We report calculated electron affinity and band gap for 8 films that contain nitrogen. Calculations used vdW-DF2 in SIESTA. Input structures were relaxed with PBE in a separate step.

| crystal | crystal structure | film | electron affinity (eV) | band gap (eV) |
|---|---|---|---|---|
| ZnGeN2(11-20) | R3m | 9.7 Å | 5.39 | 0.3 |
| MgSnN2(11-20) | P3m1 | 6.9 Å | 4.89 | 0.5 |
| B2PN(11-20) | R3m | 8.7 Å | 4.55 | 0.7 |
| ScInN2(010) | C2/m | 6.5 Å | 4.18 | 0.4 |
| Ga2PN(11-20) | P3m1 | 3.6 Å | 3.35 | 2.2 |
| Sc5GaN6(100) | C2/m | 6.8 Å | 2.80 | 0.8 |
| BN(10-10) | wurtzite | 8.8 Å | 2.70 | 4.0 |
| MgSiN2(010) | Pna2_1 | 16.2 Å | 2.57 | 3.1 |

The largest electron affinity is found for ZnGeN2(11-20), the smallest electron affinity for MgSiN2(010). Crystals with a larger band gap tend to have a smaller electron affinity. Compared with ScInN2(010), MgSnN2(11-20) has a larger band gap (0.5 eV against 0.4 eV), while its electron affinity is larger (4.89 eV against 4.18 eV).